Using SevenNet with SevenNet-l3i5, we calculated the formation energy, elastic constant C12, maximum zone-centre phonon frequency without LO shift and Young's modulus of 13 crystals of space group R3m, and the results are collected in the table.

```
crystal,formation energy (eV/atom),C12 (GPa),"max. phonon at Γ, no LO shift (cm⁻¹)",Young's modulus (GPa)
MgSnBi2,0.0191,22,210,9
Cd5Te2SeS2,-0.5407,33,253,37
Cd5Se4S,-0.6303,37,251,39
MgZn4Se5,-0.8166,40,301,50
Al5AsP4,-0.6148,58,427,102
Mo4SeS7,-0.6359,60,390,27
AlNiAg,-0.0775,106,380,75
AlCoAg,0.0635,107,404,106
Al3Ga2N5,-1.0631,115,795,260
Al2Cu2Pt,-0.3202,130,423,131
MgSc2O4,-3.2034,144,614,152
Co2NiMoSi8,-0.3987,154,440,86
HfCrCN,-0.7071,277,626,166
```

Sorting by maximum zone-centre phonon frequency without LO shift shows a tendency: the higher the maximum zone-centre phonon frequency without LO shift, the higher the elastic constant C12, with some departures. Consider Al3Ga2N5 and Co2NiMoSi8. Although the maximum zone-centre phonon frequency without LO shift of Al3Ga2N5 is higher (795 cm⁻¹ against 440 cm⁻¹), its elastic constant C12 is lower: 115 GPa against 154 GPa. Averaged over the 4 crystals that contain selenium, the elastic constant C12 is 42 GPa. For the rest, it is 124 GPa.